### Surface energy and work function across films with (100) faces that contain germanium

Below are surface energy and work function of 13 films with (100) faces that contain germanium. All values come from PBE calculations in VASP.

\begin{tabular}{lrrrr}
\hline
crystal & crystal structure & film & surface energy (J/m²) & work function (eV) \\
\hline
RhGe(100) & Pnma & 11.4 Å & 1.90 & 4.5 \\
SrCaGe(100) & Pnma & 8.2 Å & 0.62 & 2.3 \\
NbNi2Ge(100) & Pmmn & 6.0 Å & 1.83 & 4.6 \\
PdPtGe2(100) & Pmn2\_1 & 3.7 Å & 0.74 & 4.8 \\
TiNiSiGe(100) & Pmn2\_1 & 3.9 Å & 1.21 & 4.5 \\
TiGe2(100) & Fddd & 7.6 Å & 1.47 & 4.1 \\
CeNi2SiGe(100) & I4mm & 6.1 Å & 1.56 & 3.8 \\
W3Si4Ge2(100) & Fmm2 & 4.6 Å & 1.89 & 4.7 \\
CaPd2Ge2(100) & I4/mmm & 6.5 Å & 0.94 & 3.9 \\
Ni2SiGe(100) & P2\_1 & 4.7 Å & 0.66 & 4.5 \\
MnAlGe(100) & P4/nmm & 7.8 Å & 1.39 & 4.6 \\
HfTiSi3Ge(100) & C2 & 4.3 Å & 1.40 & 4.2 \\
Hf3Ge2(100) & P4/mbm & 3.6 Å & 2.14 & 3.9 \\
\hline
\end{tabular}

No clear link between the work function and the surface energy appears here. The highest surface energy is found for Hf3Ge2(100) and the lowest surface energy for SrCaGe(100), at 2.14 J/m² and 0.62 J/m².